# Values of distance to the site's neighbours and substitution energy calculated for bismuth-doped crystals

For 12 bismuth-doped crystals, the distance to the site's neighbours and substitution energy given below were calculated with PBEsol in the unnamed plane-wave code.

| crystal | crystal structure | defect | mean distance to neighbours (Å) | substitution energy (eV) |
|---|---|---|---|---|
| Hf4TiC2N3 | R3m | Bi-doped, cell of 30 atoms | 2.4236 | 8.12 |
| TaNb2C3 | P2/m | Bi-doped, cell of 24 atoms | 2.3492 | 7.42 |
| BaNbS3 | P6_3/mmc | Bi-doped, cell of 30 atoms | 2.7318 | 3.04 |
| ZrTiPd2Si4 | Pm | Bi-doped, cell of 32 atoms | 2.7916 | 1.95 |
| Ti2TaNbRu4 | P4/mmm | Bi-doped, cell of 32 atoms | 2.7300 | 1.78 |
| Si5Ge | P-3m1 | Bi-doped, cell of 48 atoms | 2.6204 | 1.58 |
| HgSe | zinc blende | Bi-doped, cell of 32 atoms | 2.7809 | 1.42 |
| SiGe4 | I-4m2 | Bi-doped, cell of 30 atoms | 2.7211 | 1.21 |
| ZnSnAs2 | I-42d | Bi-doped, cell of 32 atoms | 2.7764 | 1.04 |
| CdSnSb2 | R3m | Bi-doped, cell of 28 atoms | 3.0346 | 0.51 |
| Sr2As | I4/mmm | Bi-doped, cell of 30 atoms | 3.4489 | 0.42 |
| Na3Sn | I4/mmm | Bi-doped, cell of 32 atoms | 3.3925 | -0.65 |

The smallest distance to the site's neighbours, 2.3492 Å, belongs to Bi-doped TaNb2C3, and the largest, 3.4489 Å, to Bi-doped Sr2As. Crystals with a higher substitution energy tend to have a smaller distance to the site's neighbours. Bi-doped ZrTiPd2Si4 is an exception: its substitution energy is higher than that of Bi-doped SiGe4 (1.95 eV against 1.21 eV), yet its distance to the site's neighbours is larger (2.7916 Å against 2.7211 Å).

Energies are for neutral defects, with the pure elements as the source and sink of exchanged atoms.